Calculated values of defect formation energy and maximum shift of a host atom are given below for 16 point defects in crystals that contain selenium. All were obtained with SevenNet-l3i5+D3(BJ) in SevenNet 0.13.0.

| crystal | crystal structure | defect | defect formation energy (eV) | max. shift of a host atom (Å) |
|---|---|---|---|---|
| SnSeS | P3m1 | F interstitial, cell of 28 atoms | -1.849 | 1.967 |
| TeSe | P3_221 | Cu interstitial, cell of 25 atoms | 0.136 | 1.199 |
| Zn6Te3Se2S | Pm | Se interstitial, cell of 25 atoms | 1.449 | 1.145 |
| Sn3SeS5 | P3m1 | S vacancy (site 1 of 5), cell of 35 atoms | 1.706 | 0.540 |
| Sn2SeS3 | P3m1 | Kr interstitial, cell of 25 atoms | 3.062 | 0.518 |
| Sb4Se3S3 | P2_1/m | Sb vacancy (next to 5 S and 1 Se), cell of 39 atoms | 1.764 | 0.326 |
| WMoTeSe3 | P3m1 | Se vacancy (site 6 of 6), cell of 35 atoms | 2.999 | 0.196 |
| Mg4Ta2Se9 | P-3c1 | Mg vacancy (site 1 of 2), cell of 29 atoms | 3.053 | 0.194 |
| Mg3Zn4SeS6 | Cm | Mg vacancy (site 1 of 3), cell of 27 atoms | 5.467 | 0.186 |
| ZrSnSe4 | P-3m1 | Li interstitial, cell of 25 atoms | -2.081 | 0.171 |
| ZrTiSe2S2 | P3m1 | Se interstitial, −3% biaxial strain in the (0001) plane, cell of 25 atoms | 0.883 | 0.157 |
| W3MoSe5S3 | P3m1 | S vacancy (site 3 of 3), cell of 35 atoms | 3.385 | 0.147 |
| Sb6Te5Se4 | Cm | Sb-on-Te antisite (site 4 of 5), cell of 30 atoms | 0.438 | 0.134 |
| Sb4Te3Se3 | Pm | Te-on-Se antisite (site 1 of 6), cell of 40 atoms | 0.266 | 0.111 |
| BiSbTe2Se | P1 | Sb-on-Bi antisite (next to 4 Se and 2 Te), cell of 30 atoms | 0.339 | 0.093 |
| WMoSe3S | P3m1 | Se vacancy (site 3 of 3), cell of 23 atoms | 2.636 | 0.048 |

Of the crystals listed, the F interstitial in SnSeS has the largest maximum shift of a host atom, at 1.967 Å, and the Se vacancy in WMoSe3S the smallest, at 0.048 Å. No consistent tendency linking the defect formation energy to the maximum shift of a host atom is observed in the table. Averaged over the 4 crystals that contain tin, the maximum shift of a host atom is 0.799 Å. For the remaining crystals the average is 0.328 Å. The defects are neutral, and their energies are given for atoms exchanged with the pure elements.